We calculated the electron affinity, ionisation energy and minimum direct gap of 11 sheets that contain chlorine with PBE, using CP2K, and collect the values below.

| crystal | electron affinity (eV) | ionisation energy (eV) | minimum direct gap (eV) |
|---|---|---|---|
| AgPb4ClO4 | 2.55 | 5.3 | 2.8 |
| AuCl | 3.46 | 5.7 | 2.2 |
| AsTeCl | 4.28 | 5.9 | 1.8 |
| GaTeCl | 4.35 | 6.6 | 2.3 |
| CaHCl | 2.69 | 6.8 | 4.1 |
| LaClO | 2.59 | 7.3 | 4.7 |
| PbCl2 | 4.44 | 7.5 | 3.7 |
| CdGeCl6 | 5.42 | 7.8 | 2.5 |
| TiCdCl6 | 5.90 | 7.9 | 2.1 |
| GaClO | 6.90 | 8.2 | 1.5 |
| CaCl2 | 2.53 | 8.4 | 6.1 |

Crystals with a larger minimum direct gap mostly have a smaller electron affinity. Compare PbCl2 and AuCl: the minimum direct gap is 3.7 eV for PbCl2 and 2.2 eV for AuCl, while the electron affinity is 4.44 eV and 3.46 eV. Against the tendency, the electron affinity of PbCl2 is larger.

Likewise, CdGeCl6 has a larger minimum direct gap than AsTeCl (2.5 eV against 1.8 eV), and still its electron affinity is larger: 5.42 eV for CdGeCl6, 4.28 eV for AsTeCl. Of all entries, CaCl2 has the largest minimum direct gap, 6.1 eV, and GaClO the smallest, 1.5 eV.